The following 7 crystals of space group P6/mmm that contain niobium were calculated with PET-OMat-S. The program was UPET 0.3.1. The table shows their density and volume per atom. Unlike the other columns, the mean atomic mass requires no calculation. The formula determines it.

```
crystal,density (g/cm³),mean atomic mass (u),volume per atom (Å³)
BaNbIr6Si4,12.4,125,16.705
NbCo6Ge6,8.6,68,13.074
Nb,8.2,93,18.709
NbFe6Ge6,8.1,66,13.538
NbB2,6.8,38,9.349
ZrNb3B8,6.6,38,9.573
NbSi2,5.6,50,14.856
```

Among these crystals, the density of BaNbIr6Si4 is highest, namely 12.4 g/cm³. That of NbSi2 is lowest, namely 5.6 g/cm³. A trend is visible. Crystals with a higher mean atomic mass mostly show a higher density. Not every pair follows this. NbSi2 has a mean atomic mass of 50 u, and NbB2 one of 38 u. The density of NbSi2 is lower, however, at 5.6 g/cm³ compared with 6.8 g/cm³. The atoms of NbSi2 are heavier than those of NbB2. Even so, NbSi2 is less dense. Each atom takes up more room, with 14.856 Å³ against 9.349 Å³. This fully accounts for the difference.